Below are 11 crystals of four elements. Their densities of states near the Fermi level come from calculations with PBE in GPAW 26.7.0. The crystal structures were relaxed with r2SCAN before these calculations. The mean atomic mass follows from the formula alone. It is not a result of the calculations.

```
crystal              DOS within 0.2 eV of the Fermi level (states/eV per atom)  mean atomic mass (u)
ZrNbPb2O6 (P4/mmm)                                                       0.341                    69
ScAl2InAs4 (I4/mmm)                                                      0.396                    64
TiTaSi2Ge2 (F222)                                                        0.292                    72
ZrNbPb2O6 (P4mm)                                                         0.263                    69
LuAl2InAs4 (P4/mmm)                                                      0.328                    80
K2ZrWO6 (P4/mmm)                                                         0.095                    45
KInTeS (Pmm2)                                                            0.052                    78
TiTa2NbN4 (P2/m)                                                         0.442                    70
TiTaNbN3 (Imm2)                                                          0.403                    61
Zr2HfCN2 (P3m1)                                                          0.291                    67
ScAl2GaAs4 (I4/mmm)                                                      0.398                    59
```

The density of states near the Fermi level does not tell us much about the mean atomic mass in this table. There is no clear pattern. Of all the crystals, TiTa2NbN4 has the highest density of states near the Fermi level (0.442 states/eV per atom). KInTeS has the lowest density of states near the Fermi level (0.052 states/eV per atom). 3 crystals in the table contain tantalum. Their mean density of states near the Fermi level is 0.379 states/eV per atom. The other crystals have a mean density of states near the Fermi level of 0.271 states/eV per atom.

We cannot tell from these calculations whether every crystal here can be made. Some are only on paper.